### Defect formation energy, maximum shift of a host atom and outward shift of the neighbours in oxygen vacancies

We use the unnamed code to calculate, with PBEsol, the defect formation energy, maximum shift of a host atom and outward shift of the neighbours of 10 oxygen vacancies. The table collects the results.

```
crystal,crystal structure,defect,defect formation energy (eV),max. shift of a host atom (Å),mean outward shift of neighbours (Å)
Sc3InO,Pm-3m,"O vacancy, cell of 34 atoms",6.765,0.024,0.014
TiO,C2/m,"O vacancy (site 1 of 3), cell of 29 atoms",6.524,0.069,0.049
Ba2ScTaO6,P4/mmm,"O vacancy (next to 1 Sc and 1 Ta), cell of 29 atoms",6.147,0.081,0.053
BaTa3O6,R3m,"O vacancy, cell of 29 atoms",5.453,0.107,0.007
K2TaNbO6,Pmm2,"O vacancy (site 1 of 5), cell of 29 atoms",5.789,0.136,0.124
Ba2HfTiO6,Pmm2,"O vacancy (site 2 of 5), cell of 39 atoms",5.964,0.144,0.130
KPd2O3,R-3m,"O vacancy, cell of 23 atoms",2.257,0.155,-0.080
BaTiO3,P4mm,"O vacancy (1-fold site), cell of 39 atoms",5.339,0.246,0.246
KClO3,R3m,"O vacancy, cell of 44 atoms",1.236,0.252,-0.141
CsO2,I4/mmm,"O vacancy, −2% biaxial strain in the (001) plane, cell of 23 atoms",0.484,0.634,-0.634
```

The O vacancy in Sc3InO has the highest defect formation energy in the table, 6.765 eV, and the O vacancy in CsO2 has the lowest defect formation energy, 0.484 eV. Where the maximum shift of a host atom is larger, the defect formation energy tends to be lower. Compare the O vacancy in Ba2HfTiO6 and the O vacancy in BaTa3O6. The maximum shift of a host atom of the O vacancy in Ba2HfTiO6 is larger, 0.144 Å against 0.107 Å, but its defect formation energy is higher: 5.964 eV against 5.453 eV.

The defect energies assume neutral defects and atoms exchanged with the pure elements.